### Maximum atomic spin moment, density of states near the Fermi level and work function of films that contain palladium, as calculated

Each row is one of 8 films that contain palladium, and the columns give the maximum atomic spin moment, density of states near the Fermi level and work function. The numbers are calculated, using r2SCAN as implemented in VASP. Before any of this, the structures had already been relaxed with PBEsol.

| crystal | crystal structure | film | max. spin moment of an atom (μB) | DOS within 0.2 eV of the Fermi level (states/eV per atom) | work function (eV) |
|---|---|---|---|---|---|
| CoPd(001) | C2/m | 13.1 Å | 2.2 | 0.79 | 4.5 |
| MnPdGe(10-10) | P-62m | 16.3 Å | 3.9 | 0.36 | 4.5 |
| FeNi4Pd2(100) | C2/m | 4.2 Å | 3.2 | 0.94 | 4.6 |
| MnFeNiPd(110) | P4mm | 7.6 Å | 4.2 | 0.55 | 4.4 |
| MnPd(110) | CsCl type | 13.0 Å | 4.3 | 0.44 | 4.5 |
| NiPd(11-20) | WC type | 9.3 Å | 1.1 | 0.94 | 4.5 |
| Co3Pd(100) | Imm2 | 5.1 Å | 2.1 | 0.85 | 4.4 |
| FePd3(111) | Cu3Au type | 4.4 Å | 3.5 | 0.91 | 5.0 |

The maximum atomic spin moment and the density of states near the Fermi level mostly pull in opposite directions here. Where the maximum atomic spin moment is larger, the density of states near the Fermi level is usually lower. One pair that breaks the pattern is FeNi4Pd2(100) and Co3Pd(100). The maximum atomic spin moment of FeNi4Pd2(100) is 3.2 μB and that of Co3Pd(100) is 2.1 μB, yet the density of states near the Fermi level of FeNi4Pd2(100), 0.94 states/eV per atom, is higher than the 0.85 states/eV per atom of Co3Pd(100). Averaged over the 3 crystals that contain manganese, the density of states near the Fermi level is 0.45 states/eV per atom. Over the remaining crystals it is 0.89 states/eV per atom.